We calculated the maximum atomic spin moment and Fermi velocity of 6 crystals that contain cobalt with PBEsol, using CP2K, and collected the results in the table. Before these calculations, the structures had been relaxed with a different method, PBE.

```
crystal	max. spin moment of an atom (μB)	mean Fermi velocity (×10⁵ m/s)
CoCuC2 (Amm2)	0.000	2.41
Al2CoCu (P-6m2)	0.000	3.67
Co2PCl (P-4m2)	0.967	1.46
Co2AgSn (Heusler)	1.116	2.56
CoCuRu2 (P-6m2)	1.364	3.88
FeCo (Imma)	2.786	4.15
```

Take the 3 crystals that contain copper. Their mean maximum atomic spin moment is 0.455 μB, against 1.623 μB for the others. Compare the maximum atomic spin moment and Fermi velocity columns: a larger maximum atomic spin moment tends to go with a higher Fermi velocity. Al2CoCu and Co2PCl break the rule: Co2PCl has a larger maximum atomic spin moment (0.967 μB against 0.000 μB) and still a lower Fermi velocity (1.46 ×10⁵ m/s against 3.67 ×10⁵ m/s).